This page collects density of states near the Fermi level and net spin moment per atom for 11 crystals that contain oxygen. All values come from LDA calculations in VASP.

```
crystal	structure	DOS within 0.2 eV of the Fermi level (states/eV per atom)	net moment per atom (μB)
Sr2CuWO6	I4/m	0.164	0.072
La2RuBiO6	Fm-3m	0.461	0.063
Sr2ScRuO6	Fm-3m	0.506	0.139
TiVO4	I-4m2	0.512	0.140
AuRuC2O6	R-3	0.527	0.098
TiGaO3	R3c	0.555	0.199
VAlO3	cubic perovskite	0.576	0.400
NbVO4	I-4m2	0.624	0.301
SrCoSO2	P4/mmm	0.771	0.494
KRu2BiO6	Imm2	0.814	0.159
Pr2CuO4	I4/mmm	2.412	0.497
```

Most crystals that have a higher density of states near the Fermi level also show a larger net spin moment per atom. Compare KRu2BiO6 with VAlO3: KRu2BiO6 has the higher density of states near the Fermi level, 0.814 states/eV per atom against 0.576 states/eV per atom, while its net spin moment per atom of 0.159 μB is smaller than the 0.400 μB of VAlO3. For density of states near the Fermi level, the values run between 0.164 states/eV per atom for Sr2CuWO6 and 2.412 states/eV per atom for Pr2CuO4.